Below, 9 films with (001) faces are listed together with their maximum atomic spin moment and surface energy. All values were obtained from calculations with PBEsol in VASP.

```
crystal,crystal structure,film,max. spin moment of an atom (μB),surface energy (J/m²)
Na2LiNi3O6(001),P-1,18.6 Å,0.8,0.53
Mn2ZnS3(001),Immm,16.0 Å,4.1,0.76
FeGe(001),P2_13,4.6 Å,2.2,1.48
Mg2MnB6(001),C2/m,6.1 Å,2.4,2.02
Co5Ni(001),P2/m,18.0 Å,1.7,2.58
Co2Pd(001),Immm,4.0 Å,1.9,2.78
Co(001),fcc,13.9 Å,1.8,2.92
Fe(001),bcc,7.2 Å,2.9,2.98
Mn2Co(001),Fmmm,6.0 Å,1.6,3.34
```

The highest surface energy in the table is found for Mn2Co(001) (3.34 J/m²), the lowest for Na2LiNi3O6(001) (0.53 J/m²). In the present data, the maximum atomic spin moment and the surface energy are not related in any evident way. Averaged over the 4 crystals that contain cobalt, the surface energy is 2.90 J/m², compared with 1.55 J/m² for the rest of the table.